For 16 crystals of space group Cmc2_1 the calculated density and formation energy are given below. The calculations used MACE-MPA-0+D3(BJ) and were run in MACE.

```
crystal   density (g/cm³)  formation energy (eV/atom)
ScTaO4               6.28                      -3.276
Zn2CdO3              6.00                      -1.436
Ga3AsN2              5.99                      -0.293
Ga3Sb2As             5.48                      -0.163
MgZnCdO3             5.22                      -1.851
Zn2CdS3              4.42                      -0.805
Li2SnO3              4.19                      -1.985
Li2GeO3              3.47                      -2.181
Al2BN3               3.43                      -1.306
HfSiO4               3.22                      -3.146
AlHO2                3.11                      -2.528
ScHO2                3.10                      -2.832
Li2SnS3              2.98                      -1.013
RbKS3                2.57                      -0.959
RbNaS3               2.52                      -0.865
H2O                  1.04                      -1.258
```

In this table I see no clear relation between formation energy and density. For the 9 entries that contain oxygen, the mean formation energy is -2.277 eV/atom. The remaining entries give -0.772 eV/atom. The formation energy is highest for Ga3Sb2As, with -0.163 eV/atom, and lowest for ScTaO4, with -3.276 eV/atom.